**Density, maximum zone-centre phonon frequency without LO shift and formation energy of crystals that contain titanium**

This table holds 9 crystals that contain titanium. For each one it gives the density, maximum zone-centre phonon frequency without LO shift and formation energy, as calculated with PET-OMAD-S in UPET.

<table>
<tr><th>crystal</th><th>structure</th><th>density (g/cm³)</th><th>max. phonon at Γ, no LO shift (cm⁻¹)</th><th>formation energy (eV/atom)</th></tr>
<tr><td>Ti2Ag</td><td>I4/mmm</td><td>6.820</td><td>283.76</td><td>-0.0771</td></tr>
<tr><td>Ti2Nb3CN4</td><td>Immm</td><td>7.234</td><td>669.37</td><td>-1.3608</td></tr>
<tr><td>Ti3NbSi4</td><td>Pmmm</td><td>4.978</td><td>389.44</td><td>-0.5669</td></tr>
<tr><td>TiWC</td><td>I-4m2</td><td>10.730</td><td>785.63</td><td>-0.4120</td></tr>
<tr><td>TiZnSb2</td><td>R3m</td><td>5.128</td><td>256.96</td><td>0.1779</td></tr>
<tr><td>Hf3Ti3C4</td><td>P3m1</td><td>8.854</td><td>639.14</td><td>-0.7442</td></tr>
<tr><td>Ti2TaMo3</td><td>Cmmm</td><td>9.942</td><td>234.99</td><td>-0.0888</td></tr>
<tr><td>Cs4TiSe4</td><td>P-43m</td><td>4.215</td><td>326.32</td><td>-1.2145</td></tr>
<tr><td>TiTaSi</td><td>P3m1</td><td>8.750</td><td>379.92</td><td>-0.1585</td></tr>
</table>

The formation energy and the maximum zone-centre phonon frequency without LO shift tend to move in opposite ways. A higher formation energy usually comes with a lower maximum zone-centre phonon frequency without LO shift. Compare TiWC and Cs4TiSe4: formation energy -0.4120 eV/atom and -1.2145 eV/atom, maximum zone-centre phonon frequency without LO shift 785.63 cm⁻¹ and 326.32 cm⁻¹. Here the crystal with the higher formation energy has the higher maximum zone-centre phonon frequency without LO shift, against the trend. The maximum zone-centre phonon frequency without LO shift is highest for TiWC (785.63 cm⁻¹) and lowest for Ti2TaMo3 (234.99 cm⁻¹). Of the crystals here, 3 contain carbon. For them the mean maximum zone-centre phonon frequency without LO shift is 698.05 cm⁻¹, against 311.90 cm⁻¹ for the others.